Using GPAW 26.7.0 at the MS2 level, we obtain the minimum direct gaps of 9 crystals of space group R3m, listed in the table. A relaxation with r2SCAN precedes these calculations and fixes the structures. We compute the mean atomic mass from the formula rather than from the simulations. These calculations do not show whether all of these crystals can be made, and some of them exist only on paper.

```json
[
  {"crystal": "AlHgAsSe", "mean atomic mass (u)": 95, "minimum direct gap (eV)": 0.68},
  {"crystal": "RbGeI3", "mean atomic mass (u)": 108, "minimum direct gap (eV)": 0.90},
  {"crystal": "CsGeI3", "mean atomic mass (u)": 117, "minimum direct gap (eV)": 0.94},
  {"crystal": "TlGeI3", "mean atomic mass (u)": 132, "minimum direct gap (eV)": 0.98},
  {"crystal": "KGeI3", "mean atomic mass (u)": 98, "minimum direct gap (eV)": 1.04},
  {"crystal": "NaGeI3", "mean atomic mass (u)": 95, "minimum direct gap (eV)": 1.08},
  {"crystal": "AlInAsP", "mean atomic mass (u)": 62, "minimum direct gap (eV)": 1.72},
  {"crystal": "AlGaAsP", "mean atomic mass (u)": 51, "minimum direct gap (eV)": 1.78},
  {"crystal": "AlBN2", "mean atomic mass (u)": 16, "minimum direct gap (eV)": 4.41}
]
```

The largest value of the minimum direct gap belongs to AlBN2 (4.41 eV) and the smallest to AlHgAsSe (0.68 eV). The table shows a tendency for the mean atomic mass to decrease as the minimum direct gap increases. TlGeI3 departs from this tendency. Its minimum direct gap is larger than that of AlHgAsSe (0.98 eV against 0.68 eV), but its mean atomic mass is higher (132 u against 95 u). The series NaGeI3 1.08 eV, KGeI3 1.04 eV, RbGeI3 0.90 eV, CsGeI3 0.94 eV replaces one element by its heavier group neighbours, and the minimum direct gap goes up and down along the way.